Table of density of states near the Fermi level and maximum atomic spin moment, point defects in crystals that contain copper

Calculated values (PBE, FLEUR MaX-R8.1) of the density of states near the Fermi level and maximum atomic spin moment are tabulated for 11 point defects in crystals that contain copper. Relaxation of the structures had been done with PBEsol in advance.

| crystal | crystal structure | defect | DOS within 0.4 eV of the Fermi level (states/eV per atom) | max. spin moment of an atom (μB) |
|---|---|---|---|---|
| Cu | fcc | Mn-doped, cell of 27 atoms | 0.334 | 3.47 |
| AlFeCu3Pd3 | P-4m2 | 16.7% Ga | 0.616 | 3.10 |
| Mn3CuAs2 | P4mm | 25% P | 0.598 | 3.07 |
| Co9Cu5 | P3m1 | 11.1% Fe | 0.843 | 2.29 |
| Co2Cu | P-3m1 | 12.5% Fe | 0.864 | 2.27 |
| CoCuPt2 | Pmmm | 25% Pd | 0.936 | 1.99 |
| CoCu2Pt3 | P3m1 | 8.33% Ir | 0.761 | 1.92 |
| CoCuPt | P3m1 | 25% Ag | 0.940 | 1.80 |
| Co2CuAg | P-6m2 | 25% Au | 0.874 | 1.78 |
| ZnCu | CsCl type | 25% Fe | 0.321 | 1.21 |
| Ni2CuO4 | spinel | 25% Pd | 0.455 | 0.61 |

Maximum atomic spin moment: maximum for Mn-doped Cu (3.47 μB), minimum for Ni2CuO4 with 25% Pd (0.61 μB). The maximum atomic spin moment does not follow the density of states near the Fermi level in any clear way here.